# Table of density of states near the Fermi level and defect formation energy, point defects in crystals that contain indium

Set: 13 point defects in crystals that contain indium. Quantities: density of states near the Fermi level and defect formation energy. Source: PBEsol calculations in GPAW.

| crystal | crystal structure | defect | DOS within 0.4 eV of the Fermi level (states/eV per atom) | defect formation energy (eV) |
|---|---|---|---|---|
| InBAsP | P3m1 | As-on-P antisite, cell of 36 atoms | 0.111 | 0.554 |
| Zr2InC | P6_3/mmc | Zr interstitial, cell of 33 atoms | 0.424 | 3.717 |
| KGa2In2 | I4/mmm | K-on-In antisite, cell of 25 atoms | 0.322 | 1.178 |
| CaIn | I4/mmm | C interstitial, cell of 33 atoms | 0.475 | 1.746 |
| In2AuSb2 | P-1 | Sb-on-Au antisite, cell of 30 atoms | 0.406 | 1.120 |
| Ga2InSbAs2 | P3m1 | In-on-As antisite (next to 1 Ga and 3 In), cell of 24 atoms | 0.168 | 1.850 |
| MgIn2 | C2/m | Mg-on-In antisite, cell of 27 atoms | 0.412 | 0.183 |
| InAuSb2 | P3m1 | Sb-on-In antisite, cell of 36 atoms | 0.498 | -0.168 |
| In7Au4Sb | Amm2 | Au-on-In antisite (site 3 of 5), cell of 24 atoms | 0.347 | 0.367 |
| In2Bi | P-6m2 | Bi-on-In antisite (14-fold site), cell of 27 atoms | 0.470 | 0.145 |
| InC | rock salt | In interstitial, cell of 33 atoms | 0.470 | 3.560 |
| InAu2Sn2Sb | P-4m2 | Sn-on-Sb antisite, cell of 24 atoms | 0.407 | -0.308 |
| In2SbP | R3m | P interstitial, cell of 29 atoms | 0.142 | 1.826 |

No clear trend links the defect formation energy to the density of states near the Fermi level here. The density of states near the Fermi level hardly separates the C interstitial in CaIn (0.475 states/eV per atom) from the In interstitial in InC (0.470 states/eV per atom). The defect formation energy does, at 1.746 eV and 3.560 eV. The defects are neutral. Their energies are for atoms exchanged with the pure elements.